# A data brief on crystals that contain tin: density and volume per atom

We calculated the density and volume per atom of 12 crystals that contain tin with PBE, using VASP. The results are summarized in the table. The mean atomic mass comes from the formula of each crystal rather than from the calculations. Compared with measurement, PBE usually gives slightly larger volumes and therefore slightly lower densities. Some of these crystals exist only on paper, and calculations of this kind do not show which of them can be made.

```
crystal                mean atomic mass (u)  density (g/cm³)  volume per atom (Å³)
Mg2HfSnO6 (I4/m)                      44.18             5.96                  12.3
Mo3GeSnC3 (P3m1)                      64.40             6.78                  15.8
InSn2N (P6_3/mmc)                     91.56             7.07                  21.5
SnPb4SeS4 (R3m)                      115.47             7.04                  27.2
TiNiSn (half-Heusler)                 75.09             7.11                  17.5
Ge3Sn (Fm-3m)                         84.15             6.49                  21.5
Si5Sn3 (Pmm2)                         62.07             3.99                  25.8
LuAuSn (half-Heusler)                163.55            11.03                  24.6
VCoSn (half-Heusler)                  76.19             7.76                  16.3
Si3GeSn4O16 (Pmm2)                    36.99             5.81                  10.6
SnO2 (C2/c)                           50.24             4.93                  16.9
GeSnC2 (P6_3mc)                       53.84             6.24                  14.3
```

At 11.03 g/cm³, the density of LuAuSn is the highest in the set. At the other end is Si5Sn3, with 3.99 g/cm³. On the whole, the mean atomic mass and the density rise together: a higher mean atomic mass mostly goes with a higher density. The trend does not hold for SnPb4SeS4 and VCoSn. Although SnPb4SeS4 has a higher mean atomic mass (115.47 u versus 76.19 u), its density is lower, at 7.04 g/cm³ compared with 7.76 g/cm³. Although the atoms of SnPb4SeS4 are heavier than those of VCoSn, SnPb4SeS4 is less dense. Its volume per atom of 27.2 Å³, compared with 16.3 Å³, more than offsets the extra mass.